Calculations with PBEsol in VASP gave the minimum direct gap, mean nearest-neighbour distance, ionisation energy and surface energy of 16 films with (100) faces, which are listed in the table.

\begin{tabular}{lrrrrrr}
\hline
crystal & crystal structure & film & minimum direct gap (eV) & mean nearest-neighbour distance (Å) & ionisation energy (eV) & surface energy (J/m²) \\
\hline
ZrTiO4(100) & Pmn2\_1 & 3.9 Å & 4.220 & 1.837 & 7.6 & 0.448 \\
AlGaO3(100) & C2/m & 17.7 Å & 3.317 & 1.809 & 7.1 & 0.563 \\
TiGeO4(100) & Pmn2\_1 & 7.3 Å & 1.637 & 1.812 & 6.1 & 1.904 \\
Cd5SeS4(100) & Imm2 & 8.3 Å & 1.602 & 2.486 & 5.9 & 0.396 \\
CdHgS2(100) & Pmn2\_1 & 6.2 Å & 1.671 & 2.468 & 5.9 & 0.317 \\
BaSrHf2O6(100) & I-42m & 11.6 Å & 3.785 & 2.127 & 5.9 & 1.322 \\
CsPbBr3(100) & I4/mcm & 4.1 Å & 1.870 & 3.027 & 5.8 & 0.209 \\
Al4GaP5(100) & I-4 & 8.6 Å & 0.936 & 2.316 & 5.6 & 1.512 \\
Al2Ga3As5(100) & I-4m2 & 4.0 Å & 1.610 & 2.399 & 5.4 & 0.609 \\
CuAgO(100) & P4\_322 & 4.4 Å & 0.243 & 1.903 & 5.3 & 0.704 \\
Pb4TeSeS2(100) & C2/m & 7.0 Å & 0.441 & 2.766 & 5.2 & 0.619 \\
Al3SbAs2(100) & Imm2 & 10.3 Å & 0.870 & 2.481 & 5.2 & 0.713 \\
GaIn2P3(100) & I-4m2 & 10.1 Å & 1.136 & 2.442 & 5.1 & 0.730 \\
Ga3SbAs2(100) & Imm2 & 4.1 Å & 1.469 & 2.440 & 5.1 & 0.511 \\
Pb3TeSeS(100) & I4mm & 4.4 Å & 1.369 & 2.853 & 4.9 & 0.216 \\
BaLiGaP2(100) & I-4m2 & 4.0 Å & 0.869 & 2.462 & 3.6 & 0.629 \\
\hline
\end{tabular}

The ionisation energy mostly rose with the minimum direct gap across the table. An exception appeared between Pb3TeSeS(100) and CuAgO(100). The minimum direct gap was 1.369 eV for Pb3TeSeS(100) and 0.243 eV for CuAgO(100), but the ionisation energy was 4.9 eV and 5.3 eV, so the ionisation energy of Pb3TeSeS(100) was lower.